For 11 crystals that contain titanium, the density and volume per atom were calculated with MACE-MPA-0. The calculations were performed with MACE, and the results are collected in the table. The mean atomic mass depends only on the chemical formula and is therefore not a result of the calculations.

| crystal | structure | density (g/cm³) | volume per atom (Å³) | mean atomic mass (u) |
|---|---|---|---|---|
| TiAlIrRu | F-43m | 10.730 | 14.242 | 92.03 |
| Hf4Ti3N7 | R-3m | 10.481 | 10.815 | 68.26 |
| Hf3Ti2MoN6 | Pm | 10.387 | 10.807 | 67.60 |
| TiTaGe4 | F222 | 8.905 | 16.141 | 86.56 |
| Zr3HfTi2N6 | Amm2 | 7.661 | 11.415 | 52.66 |
| ZrTiCu | I4mm | 6.434 | 17.434 | 67.55 |
| BaHfTi2O7 | Imma | 6.251 | 12.643 | 47.60 |
| ZrTiC2 | R-3m | 5.747 | 11.783 | 40.78 |
| Sr2TiMnO6 | P4/mmm | 5.215 | 11.911 | 37.40 |
| ZrTi2NbGe4O16 | I222 | 4.697 | 12.173 | 34.43 |
| TiVO4 | Cm | 3.695 | 12.196 | 27.13 |

Within this set, the mean atomic masses and volumes per atom show no evident correlation. Among the crystals in the table, 3 contain nitrogen. Their mean volume per atom is 11.012 Å³, while that of the others is 13.565 Å³.